## Point defects in crystals that contain sodium and their calculated maximum shift of a host atom and defect formation energy

Calculations with SevenNet-l3i5 in SevenNet yielded the maximum shift of a host atom and defect formation energy of 9 point defects in crystals that contain sodium, which are listed below.

```
crystal,crystal structure,defect,max. shift of a host atom (Å),defect formation energy (eV)
NaMgF3,Pnma,"O interstitial, cell of 41 atoms",1.06,3.47
NaSbTeSe,R3m,"Sb-on-Na antisite, cell of 28 atoms",0.19,1.77
NaLiAl2Se4,C222_1,"Al vacancy (site 1 of 2), cell of 31 atoms",1.76,3.66
NaZnAs,P4/nmm,"Zn interstitial, cell of 25 atoms",0.36,1.80
NaRhO2,R-3m,"Na vacancy, −3% biaxial strain in the (0001) plane, cell of 27 atoms",0.10,1.46
PaNa3F8,I4/mmm,"He interstitial, cell of 25 atoms",0.06,0.27
Na2SrCdSb2,Pmc2_1,"Cd-on-Sr antisite, cell of 24 atoms",0.22,2.19
NaGdO2,I4_1/amd,"Gd vacancy, cell of 31 atoms",0.37,11.77
NaSr2LaTi4O12,P-42m,"Na-on-Ti antisite, cell of 40 atoms",0.23,10.56
```

The defect formation energy tends to be higher where the maximum shift of a host atom is larger, although the trend is not strict. Not all crystals follow this pattern. The maximum shift of a host atom is larger for the O interstitial in NaMgF3 (1.06 Å) than for the Na-on-Ti antisite in NaSr2LaTi4O12 (0.23 Å), whereas the defect formation energy of the O interstitial in NaMgF3 (3.47 eV) is lower than that of the Na-on-Ti antisite in NaSr2LaTi4O12 (10.56 eV).